The table below holds the minimum optical phonon frequency and formation energy for 9 crystals of space group P3m1 that contain silver. All values are computed with MACE-MPA-0 in MACE 0.3.16.

```
crystal     min. optical phonon at Γ (cm⁻¹)  formation energy (eV/atom)
Al3CoAg                                 135                       -0.26
AgAuPd2Sn                                58                       -0.21
In3NiAg                                  70                       -0.05
AgAuPd2Sb2                               45                       -0.16
TiIn2Ag                                  28                        0.10
InCuAgPd3                                74                       -0.28
CuAg2Bi                                  35                        0.24
Al3CoAg2                                 45                       -0.13
Co8Ag3Ir3                                19                        0.22
```

As a rule, the minimum optical phonon frequency is lower where the formation energy is higher, though not in every case. In3NiAg has a higher formation energy than AgAuPd2Sb2 (-0.05 eV/atom against -0.16 eV/atom), yet its minimum optical phonon frequency is higher (70 cm⁻¹ against 45 cm⁻¹). These results do not establish that all of the crystals can be produced. Some of them have so far only been described on paper.